### Computed net spin moments per atom of selected crystals of three elements

Values of net spin moments per atom were computed with r2SCAN in the unnamed code for 10 crystals of three elements. They are listed below. The calculations used crystal structures relaxed with PBEsol. The mean atomic mass depends only on the formula and is therefore not a calculated result.

```
crystal    structure  net moment per atom (μB)  mean atomic mass (u)
MnFePt6       I4/mmm                      0.00                 160.2
Co3Ni4Sn4       P3m1                      0.39                  80.6
CrFeRh2       I4/mmm                      1.32                  78.4
TiCuF6           P-1                      0.12                  28.2
TiNiO3           R-3                      0.40                  30.9
CrSbO3          P4mm                      0.60                  44.4
EuZn2As2       P-3m1                      1.40                  86.5
TiVO4         Pmc2_1                      0.17                  27.1
HfVO4           P2_1                      0.17                  48.9
Nb4VS8      P6_3/mmc                      0.13                  52.2
```

Of all crystals in the table, EuZn2As2 has the largest net spin moment per atom, at 1.40 μB. MnFePt6 has the smallest, at 0.00 μB. No clear relation between the mean atomic mass and the net spin moment per atom can be seen in this table. The 3 crystals that contain vanadium have a mean net spin moment per atom of 0.16 μB. For the others, the mean is 0.60 μB.